**The band gap and ionisation energy of films that contain barium**

Using the unnamed code at the PBE level, we obtain the band gap and ionisation energy for 13 films that contain barium. The table below summarizes them.

```
crystal           crystal structure                    film  band gap (eV)  ionisation energy (eV)
BaSr2MgO4(11-20)                  –  8 Å, Mg at the surface          1.652                    3.79
BaSr2CaO4(11-20)                  –  8 Å, Ca at the surface          1.924                    3.40
BaCaGa4P4(11-20)              P-3m1                   7.9 Å          0.162                    3.29
BaF2(001)                      Pnma                  16.0 Å          5.860                    6.81
BaAu2PbO4(010)                 C2/m                   3.8 Å          0.533                    5.42
BaSb2O6(11-20)                P-31m                   8.1 Å          2.087                    6.91
Ba2MnO3(001)                   C2/c                   6.3 Å          0.346                    2.09
BaZrO3(100)                  I4/mcm                  11.9 Å          3.554                    5.86
BaCdPF(100)                  P4/nmm                  13.1 Å          1.148                    3.66
Ba2ZnMoO6(110)                Fm-3m                  11.6 Å          1.966                    5.45
BaSrO2(11-20)                  R-3m                   9.6 Å          1.446                    2.79
BaLi2GeS4(100)                I-42m                  16.7 Å          2.095                    6.12
BaS(110)                  rock salt                   9.1 Å          2.238                    3.93
```

The ionisation energy and the band gap largely move together: where the ionisation energy is higher, the band gap is usually larger too. Compare BaAu2PbO4(010) with BaSr2CaO4(11-20). The ionisation energy of BaAu2PbO4(010) is higher (5.42 eV against 3.40 eV), while its band gap is smaller (0.533 eV against 1.924 eV). For BaF2(001) the ionisation energy is 6.81 eV, for BaSb2O6(11-20) it is 6.91 eV, almost the same. The band gap, in contrast, differs clearly: 5.860 eV and 2.087 eV.